The table below lists the work function, density of states near the Fermi level and surface energy of 14 films that contain nickel, all calculated with WC in SIESTA 5.4.2.

```
crystal         crystal structure    film  work function (eV)  DOS within 0.2 eV of the Fermi level (states/eV per atom)  surface energy (J/m²)
VNi2(001)                    Immm  11.3 Å               4.459                                                       1.20                    3.4
NiRu(11-20)                  R-3m   6.6 Å               4.335                                                       1.74                    3.1
FeNi(110)                  P4/mmm   7.0 Å               4.287                                                       1.04                    3.1
CoNiSi2(010)               Pmn2_1  15.4 Å               4.825                                                       0.58                    3.0
Fe3Ni2(0001)                 R-3m   8.1 Å               3.410                                                       1.27                    2.9
NiCu(110)                  P4/mmm   7.0 Å               4.838                                                       1.69                    2.5
CoNi2(0001)                 P-3m1  12.0 Å               4.899                                                       1.26                    2.5
ZnNi(110)                  P4/mmm   5.8 Å               4.454                                                       0.54                    2.3
Al2CoNi(100)                 P2_1  13.7 Å               4.435                                                       0.68                    2.1
NiPtSi2(010)               Pmn2_1  10.8 Å               4.831                                                       0.34                    2.1
NiGe(100)                    Pnma   7.9 Å               4.551                                                       0.55                    2.1
Al2NiAg(11-20)               R-3m   4.2 Å               4.193                                                       0.71                    1.6
NiTe(10-10)             NiAs type  13.8 Å               4.579                                                       0.67                    0.8
KNi2Se2(100)               I4/mmm   7.7 Å               3.838                                                       1.09                    0.5
```

There is no clear trend linking the density of states near the Fermi level to the work function in this set.